The table below gives the Debye temperature, Young's modulus and mean nearest-neighbour distance of 8 crystals that contain silicon, calculated with non-SCC DFTB in DFTB+ 25.1. Unlike the other columns, the mean atomic mass needs no calculation, since the formula alone fixes it.

| crystal | structure | mean atomic mass (u) | elastic Debye temperature (K) | Young's modulus (GPa) | mean nearest-neighbour distance (Å) |
|---|---|---|---|---|---|
| SiO2 | rutile | 20.03 | 1309.27 | 673.9 | 1.7543 |
| SiC | wurtzite | 20.05 | 1146.11 | 424.7 | 1.8978 |
| SiC | P6_3mc | 20.05 | 1145.18 | 425.4 | 1.8973 |
| SiC | zinc blende | 20.05 | 1143.86 | 425.5 | 1.8984 |
| Si3N4 | I-43d | 20.04 | 1022.98 | 389.0 | 1.7414 |
| Si3N4 | P6_3/m | 20.04 | 884.51 | 286.6 | 1.7338 |
| SiO2 | P3_121 | 20.03 | 505.34 | 71.7 | 1.5930 |
| SiO2 | P3_221 | 20.03 | 502.43 | 70.8 | 1.5929 |

The Debye temperature runs from 502.43 K for SiO2 (P3_221) up to 1309.27 K for SiO2 (rutile). On the whole, Young's modulus and Debye temperature move in the same direction here. Crystals with a higher Young's modulus mostly show a higher Debye temperature. The tendency does not hold everywhere. Take SiC (zinc blende) and SiC (wurtzite): SiC (zinc blende) has the higher Young's modulus, 425.5 GPa against 424.7 GPa, but its Debye temperature of 1143.86 K is lower than the 1146.11 K of SiC (wurtzite). The mean Debye temperature is 1145.05 K for the 3 crystals that contain carbon and 844.91 K for all the others.